## Crystals of space group P-3m1 and their calculated density, volume per atom and Debye temperature

This table gives the density, volume per atom and Debye temperature of 18 crystals of space group P-3m1, as obtained from SevenNet-0 calculations carried out in SevenNet 0.13.0.

```
crystal     density (g/cm³)  volume per atom (Å³)  elastic Debye temperature (K)
ZrHfW2N4              13.31                 10.82                          413.9
Hf2PC                 10.88                 15.27                          348.8
ZrTiVN3                6.26                 10.25                          547.4
Ce2GdO3                8.87                 15.14                          348.8
La2NbCrGe6             7.07                 20.15                          270.3
LaYGa2O6               5.66                 13.59                          420.8
HfTiN2                 9.86                 10.71                          523.8
Sr2GeTe3               5.14                 33.98                          197.7
ZrHfN2                10.31                 11.99                          467.8
Hf2CO                 13.01                 12.29                          336.2
Ba2GeTe3               5.37                 37.61                          176.3
TaMoN2                11.98                 10.56                          509.5
Hf2SN2                 9.66                 14.34                          310.7
Sc3C2Cl                3.68                 14.63                          571.6
Mg3P2                  2.28                 19.64                          437.7
Na2CrCoO4              4.29                 10.70                          448.6
Nb2GeO6                5.89                 11.10                          547.4
Nb8CN7                 8.05                 11.01                          524.1
```

In most cases, a higher Debye temperature goes together with a smaller volume per atom. Sc3C2Cl is an exception to this trend: its Debye temperature is higher than that of ZrHfW2N4 (571.6 K against 413.9 K), yet its volume per atom is larger (14.63 Å³ against 10.82 Å³). Mg3P2 and Hf2CO are likewise an exception, since Mg3P2 has the higher Debye temperature, 437.7 K compared with 336.2 K, but a volume per atom that is larger: 19.64 Å³ compared with 12.29 Å³. The 4 crystals that contain germanium have a mean Debye temperature of 297.9 K, compared with 443.6 K for the remaining crystals. The Debye temperature ranges from 176.3 K for Ba2GeTe3 to 571.6 K for Sc3C2Cl.